Calculated outward shift of the neighbours and maximum shift of a host atom of point defects in crystals that contain nickel

In the table, 11 point defects in crystals that contain nickel appear with their outward shift of the neighbours and maximum shift of a host atom. Each value was calculated with SevenNet-l3i5 in SevenNet 0.13.0.

```
crystal     crystal structure                                                                 defect  mean outward shift of neighbours (Å)  max. shift of a host atom (Å)
NiSi                    P2_13                                    Ni-on-Si antisite, cell of 32 atoms                                 0.151                           0.27
Al5Ni2               P6_3/mmc                     Al-on-Ni antisite (12-fold site), cell of 28 atoms                                 0.050                           0.30
BeFeNiSi                F-43m                                           Fe vacancy, cell of 31 atoms                                 0.000                           0.02
MnFeNi6                 Fm-3m                                    Ni-on-Fe antisite, cell of 32 atoms                                -0.002                           0.00
Al10Ni3Rh2             P4/mmm            Ni-on-Al antisite (next to 6 Al and 4 Ni), cell of 30 atoms                                -0.005                           0.19
NiCu2                  I4/mmm                                    Ni-on-Cu antisite, cell of 27 atoms                                -0.007                           0.01
TiNi4Mo                 F-43m                                    Mo-on-Ti antisite, cell of 24 atoms                                -0.015                           0.12
Ni3PtSi4                   Pm                             Ni vacancy (site 3 of 3), cell of 31 atoms                                -0.016                           0.09
MnFe2Ni5                 C222                                           Fe vacancy, cell of 31 atoms                                -0.032                           0.07
FeNi                   P4/mmm  Fe vacancy, −4.5% biaxial strain in the (001) plane, cell of 31 atoms                                -0.037                           0.21
FeNi4Pd2Pt               P4mm                                           Pd vacancy, cell of 31 atoms                                -0.055                           0.11
```

In this set, the maximum shift of a host atom ranged from 0.00 Å for the Ni-on-Fe antisite in MnFeNi6 to 0.30 Å for the Al-on-Ni antisite in Al5Ni2. We found no clear connection between outward shift of the neighbours and maximum shift of a host atom among these crystals.